Listed below are 13 point defects in crystals that contain cadmium together with their maximum gap near the Fermi level, distance to the site's neighbours and change in volume per atom, as calculated with PBE in VASP 6.6.1.

```
crystal    crystal structure                                            defect  max. gap near the Fermi level (eV)  mean distance to neighbours (Å)  change in volume (%)
Mg2ZnCdO4                 Pm                        Ga-doped, cell of 32 atoms                               1.090                           1.8996                 0.406
CdSiO3                   R32                        Li-doped, cell of 40 atoms                               1.962                           1.9011                −1.884
MgZn2CdO4                 Pm                        Li-doped, cell of 32 atoms                               1.085                           2.0023                −0.982
CsCdF3                  R-3m     25% Au, +3% biaxial strain in the (111) plane                               1.029                           2.3331                 1.424
Mg2CdO3                 Immm                                           6.67% F                               1.383                           2.3692                 2.166
Zn2CdSeS2                 Cm                                             25% P                               0.591                           2.4445                −0.063
Zn2CdSe3                P3m1                                          12.5% Al                               0.554                           2.4865                 1.911
Cd2SeS                  P3m1  25% As, −2.4% biaxial strain in the (0001) plane                               0.275                           2.6150                 0.654
Cd4TeSe3                  Cm                                          12.5% Sb                               0.503                           2.9073                 2.712
CdS                 wurtzite                                          5.56% Br                               1.046                           2.9095                 2.472
MgCdSe2               P6_3mc                                            25% Br                               0.813                           2.9949                11.749
CdTe                wurtzite                        Br-doped, cell of 36 atoms                               0.577                           2.9983                 0.906
Cd5Te3Se2              I-4m2                                            20% Sb                               0.411                           3.1098                 4.557
```

Of the crystals in the table, MgCdSe2 with 25% Br has the largest change in volume per atom, at 11.749 %, and Li-doped CdSiO3 the smallest, at −1.884 %. On the whole, the change in volume per atom is larger in crystals whose distance to the site's neighbours is larger, although not in every case. The tendency breaks down for Cd2SeS with 25% As and Mg2CdO3 with 6.67% F: Cd2SeS with 25% As has the larger distance to the site's neighbours of the two (2.6150 Å against 2.3692 Å), yet its change in volume per atom (0.654 %) is smaller than that of Mg2CdO3 with 6.67% F (2.166 %).